For this table I ran VASP 6.6.1 with r2SCAN+D3(BJ) on 8 crystals that contain sodium and took their minimum direct gaps from the output. I should mention that the geometries were relaxed beforehand with PBE+D3(BJ). The column with the mean atomic mass is taken from the formula, not from the calculations.

```json
[
  {"crystal": "Na4SrTe2F2 (P4/mmm)", "minimum direct gap (eV)": 1.10, "mean atomic mass (u)": 52.5},
  {"crystal": "Na2CuBr2Cl (P3m1)", "minimum direct gap (eV)": 2.11, "mean atomic mass (u)": 50.8},
  {"crystal": "Na4SrSe2F2 (P4/mmm)", "minimum direct gap (eV)": 1.85, "mean atomic mass (u)": 41.7},
  {"crystal": "Na4SrS2F2 (P4/mmm)", "minimum direct gap (eV)": 2.14, "mean atomic mass (u)": 31.3},
  {"crystal": "Na5PH2 (P4/mmm)", "minimum direct gap (eV)": 0.70, "mean atomic mass (u)": 18.5},
  {"crystal": "Na2SnH6O6 (R-3)", "minimum direct gap (eV)": 4.17, "mean atomic mass (u)": 17.8},
  {"crystal": "NaH4C3N3O4 (P-1)", "minimum direct gap (eV)": 5.07, "mean atomic mass (u)": 11.3},
  {"crystal": "NaBH8O7 (P-1)", "minimum direct gap (eV)": 4.60, "mean atomic mass (u)": 9.1}
]
```

I get the largest minimum direct gap for NaH4C3N3O4 (5.07 eV) and the smallest minimum direct gap for Na5PH2 (0.70 eV). As far as I can see, mean atomic mass tends to drop as minimum direct gap rises in this set. One case that goes against this is Na2CuBr2Cl and Na5PH2: Na2CuBr2Cl has the larger minimum direct gap of the two (2.11 eV against 0.70 eV), yet its mean atomic mass of 50.8 u is higher than the 18.5 u of Na5PH2. Na2CuBr2Cl and Na4SrS2F2 have nearly the same minimum direct gap (2.11 eV and 2.14 eV), but their mean atomic masses differ clearly: 50.8 u and 31.3 u. Among the 3 crystals that contain oxygen, the mean minimum direct gap is 4.61 eV, compared with 1.58 eV for the remaining ones. I should add that these calculations say nothing about whether every one of these crystals can be made. Some are known only on paper.